Calculated minimum optical phonon frequency and static permittivity for crystals of space group P4/nmm

We ran PBE calculations in VASP 6.6.1 for 8 crystals of space group P4/nmm. The table shows the resulting minimum optical phonon frequency and static permittivity. Note the difference: the mean atomic mass is not computed. It is fixed by the formula.

```
crystal  mean atomic mass (u)  min. optical phonon at Γ (cm⁻¹)  static relative permittivity
CaHCl                    25.5                            108.6                           8.6
SrHCl                    41.4                             96.1                           9.7
SrClF                    47.4                             99.2                           9.7
BaClF                    63.9                             76.9                          10.0
BaBrF                    78.7                             69.9                          10.2
BaIF                     94.4                             58.3                          10.5
NbPO5                    29.1                             55.8                          11.2
LuClO                    75.5                             53.8                          27.0
```

CaHCl has the lowest static permittivity of all entries. LuClO has the highest static permittivity. Crystals with a higher static permittivity tend to have a lower minimum optical phonon frequency.